Crystals with the wurtzite structure: formation energy and lattice parameter a

Take 9 crystals with the wurtzite structure. Their formation energy and lattice parameter a, as listed below, were obtained from PBEsol calculations in VASP 6.6.1.

\begin{tabular}{lrr}
\hline
crystal & formation energy (eV/atom) & a (Å) \\
\hline
BiSb & 0.162 & 5.2926 \\
BiAs & 0.136 & 4.9789 \\
BiP & 0.239 & 4.8448 \\
LiI & -1.368 & 4.4957 \\
AgCl & -0.401 & 4.1963 \\
ZrS & -1.183 & 3.4701 \\
LiF & -2.953 & 3.0978 \\
TaAs & 0.166 & 2.9947 \\
WAs & 0.413 & 2.9752 \\
\hline
\end{tabular}

- In the table, BiSb has the largest lattice parameter a. That value is 5.2926 Å. At the other end sits WAs, with 2.9752 Å.
- For these crystals, the formation energy and the lattice parameter a show no clear link.
- Now split the table. 3 crystals contain bismuth. Their mean lattice parameter a is 5.0388 Å. The others average 3.5383 Å.
- In the series BiP 4.8448 Å, BiAs 4.9789 Å, BiSb 5.2926 Å, one element is swapped for the next one down its group. Each swap raises the lattice parameter a.